# Volume per atom and density for crystals that contain tellurium

We calculated volume per atom and density for 10 crystals that contain tellurium. The method was PBEsol. The program was GPAW. The results are listed below. The mean atomic mass follows directly from the formula of each crystal.

```
crystal,structure,volume per atom (Å³),density (g/cm³),mean atomic mass (u)
Ge5TeSe4,C2/m,22.23,6.0,80.66
Zn2Be2Te3S,Cm,22.58,5.2,70.46
GeAs2Te2S2,I-4m2,22.61,5.7,77.40
Ga2Tl2TeSeS2,Pma2,25.33,6.7,102.36
ZnHgTeS,P3m1,26.55,6.7,106.41
Sn2Pb4TeSeS4,C2,26.66,7.3,116.75
AgAuTe4,P2/c,26.77,8.4,135.87
ZnTe,P6_3/mmc,27.94,5.7,96.49
Sb4Te3Se3,C2/m,28.71,6.4,110.68
GaInTe5,I-4,31.48,6.2,117.51
```

A higher mean atomic mass tends to go with a higher density. Compare GaInTe5 with Ga2Tl2TeSeS2. The mean atomic mass of GaInTe5, 117.51 u, is higher than the 102.36 u of Ga2Tl2TeSeS2. The density of GaInTe5, 6.2 g/cm³, is lower than the 6.7 g/cm³ of Ga2Tl2TeSeS2. This goes against the tendency.

GaInTe5 is less dense than Ga2Tl2TeSeS2 despite heavier atoms. The reason is volume. Each atom of GaInTe5 occupies 31.48 Å³, and each atom of Ga2Tl2TeSeS2 occupies 25.33 Å³. The density ranges from 5.2 g/cm³ for Zn2Be2Te3S to 8.4 g/cm³ for AgAuTe4. The mean density is 5.9 g/cm³ for the 3 crystals that contain zinc. For the remaining crystals it is 6.7 g/cm³. Whether all of these crystals can be made is not shown by these calculations. Some have never been made.